Maximum shift of a host atom, outward shift of the neighbours and defect formation energy of point defects in crystals that contain silicon

Below are 9 point defects in crystals that contain silicon with their maximum shift of a host atom, outward shift of the neighbours and defect formation energy. We computed them with PET-OMAD-S, using UPET.

\begin{tabular}{lrrrrr}
\hline
crystal & crystal structure & defect & max. shift of a host atom (Å) & mean outward shift of neighbours (Å) & defect formation energy (eV) \\
\hline
Si2Ge5C & P3m1 & C-on-Si antisite (next to 4 Ge), −0.5\% biaxial strain in the (0001) plane, cell of 32 atoms & 0.339 & -0.268 & 1.58 \\
SiC & R3m & C vacancy (site 5 of 5), cell of 39 atoms & 0.080 & 0.071 & 3.21 \\
SiO2 & P6\_322 & O vacancy (site 2 of 2), cell of 35 atoms & 0.366 & -0.366 & 1.12 \\
SrPtSi & P2\_13 & Sr vacancy, cell of 23 atoms & 0.146 & -0.015 & 3.00 \\
Si5Ge2C3 & R3m & Ge-on-Si antisite (site 5 of 5), cell of 30 atoms & 0.084 & 0.053 & 0.55 \\
SiGe2Pb & R3m & Pb-on-Si antisite, cell of 28 atoms & 0.289 & 0.259 & 0.16 \\
SiGe4Sn & P3m1 & Sn-on-Ge antisite (next to 3 Ge and 1 Sn), cell of 24 atoms & 0.165 & 0.113 & 0.11 \\
Si2Ge3Sn & P3m1 & Si-on-Ge antisite (next to 3 Si and 1 Sn), cell of 24 atoms & 0.049 & -0.035 & 0.11 \\
Si4Ge3 & Cm & Ge-on-Si antisite (site 4 of 8), cell of 28 atoms & 0.039 & 0.036 & -0.01 \\
\hline
\end{tabular}

We see no clear link between the maximum shift of a host atom and the outward shift of the neighbours here.

All defects are neutral, and their energies refer to exchange of atoms with the pure elements.